Listed in the table are the elastic constant C13 and Young's modulus of 8 crystals of three elements, computed with SevenNet-0 using the SevenNet code.

| crystal | structure | C13 (GPa) | Young's modulus (GPa) |
|---|---|---|---|
| Nb6CN2 | P312 | 227 | 192.42 |
| LiNbO3 | R-3c | 85 | 183.20 |
| CdSnO3 | R-3 | 89 | 107.51 |
| CuIrO3 | R-3c | 190 | 102.92 |
| Y2AlN3 | P6_3mc | 106 | 95.46 |
| AlInAs2 | P-4m2 | 41 | 60.69 |
| Mg3Se2S | I-4m2 | 41 | 47.94 |
| AlIn4Sb5 | I-4 | 33 | 34.25 |

Crystals with a higher Young's modulus tend to have a higher elastic constant C13 as well, although the trend is not strict. LiNbO3 and CuIrO3 are an example that does not fit. Although the Young's modulus of LiNbO3 is higher (183.20 GPa, versus 102.92 GPa for CuIrO3), its elastic constant C13 is lower (85 GPa, versus 190 GPa).